This table contains densities of states near the Fermi level of 6 crystals of space group Pm. The values come from vdW-DF-C09 calculations run in SIESTA. All structures were first relaxed with PBEsol and then used as input. Mean atomic masses are derived from the formulas, not from the calculations.

```
crystal     mean atomic mass (u)  DOS within 0.2 eV of the Fermi level (states/eV per atom)
Cu3Ag3Sn2                  93.96                                                        0.2
FeNiP2Br2                  56.05                                                        0.5
Ti2PtIrSi4                 74.42                                                        0.4
CoNiPt2Si4                 77.52                                                        0.3
CuAg4PdSn2                104.86                                                        0.3
Fe4CoNi                    56.83                                                        0.9
```

A higher mean atomic mass mostly goes with a lower density of states near the Fermi level in this table. CuAg4PdSn2 and Cu3Ag3Sn2 do not follow this tendency. CuAg4PdSn2 has the higher mean atomic mass (104.86 u against 93.96 u), but its density of states near the Fermi level is higher (0.3 states/eV per atom against 0.2 states/eV per atom).

FeNiP2Br2 and Fe4CoNi have nearly the same mean atomic mass (56.05 u and 56.83 u) but clearly different densities of states near the Fermi level (0.5 states/eV per atom and 0.9 states/eV per atom). Averaged over the 3 entries that contain nickel, the density of states near the Fermi level is 0.6 states/eV per atom, compared with 0.3 states/eV per atom for the rest. The highest density of states near the Fermi level in the table belongs to Fe4CoNi (0.9 states/eV per atom), the lowest to Cu3Ag3Sn2 (0.2 states/eV per atom).